Maximum atomic spin moment and mean nearest-neighbour distance for sheets that contain chromium

For 13 sheets that contain chromium, maximum atomic spin moment and mean nearest-neighbour distance were calculated with PBEsol, using Quantum ESPRESSO.

| crystal | max. spin moment of an atom (μB) | mean nearest-neighbour distance (Å) |
|---|---|---|
| Cr3Te4 | 3.51 | 2.715 |
| Cr3Se4 | 3.29 | 2.500 |
| TiCrBr6 | 2.93 | 2.508 |
| CrI3 | 2.92 | 2.689 |
| TiCrBr3Cl3 | 2.87 | 2.384 |
| TiCrBr2Cl4 | 2.81 | 2.392 |
| CrBr3 | 2.77 | 2.479 |
| CrSBr | 2.68 | 2.400 |
| CrPSe4 | 2.66 | 2.266 |
| VCrCl6 | 2.66 | 2.330 |
| CrIO | 2.40 | 2.197 |
| CrClO | 2.39 | 2.080 |
| CrPCl | 2.13 | 2.333 |

- The maximum atomic spin moment and the mean nearest-neighbour distance tend to rise together: a larger maximum atomic spin moment mostly comes with a larger mean nearest-neighbour distance.
- Compare Cr3Se4 and CrI3: the maximum atomic spin moment is larger for Cr3Se4 (3.29 μB, against 2.92 μB), but the mean nearest-neighbour distance is smaller (2.500 Å, against 2.689 Å).
- Cr3Te4 has the largest mean nearest-neighbour distance in the table, 2.715 Å, and CrClO the smallest, 2.080 Å.